The density of states near the Fermi level and formation energy of crystals of three elements

Calculations with PBE in Quantum ESPRESSO give the density of states near the Fermi level and formation energy of 10 crystals of three elements, collected in the table.

| crystal | DOS within 0.2 eV of the Fermi level (states/eV per atom) | formation energy (eV/atom) |
|---|---|---|
| TaRu3C4 (Cmmm) | 0.7 | 0.501 |
| Zr3Mo3Bi2 (R32) | 0.6 | 0.059 |
| VNiCu (Imm2) | 0.7 | -0.083 |
| AgPd2Sn (F-43m) | 0.4 | -0.257 |
| NbBrN (Cmmm) | 0.5 | -0.594 |
| CoIrSi2 (Pmc2_1) | 0.3 | -0.598 |
| Ta3NbC4 (P4/mmm) | 0.3 | -0.647 |
| Hf2Ta3C5 (R-3m) | 0.3 | -0.809 |
| ZrTa2N3 (P-6) | 0.2 | -1.340 |
| LiAgF3 (R3c) | 0.5 | -1.813 |

NbBrN and CoIrSi2 have nearly the same formation energy (-0.594 eV/atom and -0.598 eV/atom) but clearly different densities of states near the Fermi level (0.5 states/eV per atom and 0.3 states/eV per atom). Crystals with a higher formation energy tend to have a higher density of states near the Fermi level as well. CoIrSi2 departs from this trend: its formation energy of -0.598 eV/atom exceeds the -1.813 eV/atom of LiAgF3, yet its density of states near the Fermi level of 0.3 states/eV per atom is lower than the 0.5 states/eV per atom of LiAgF3.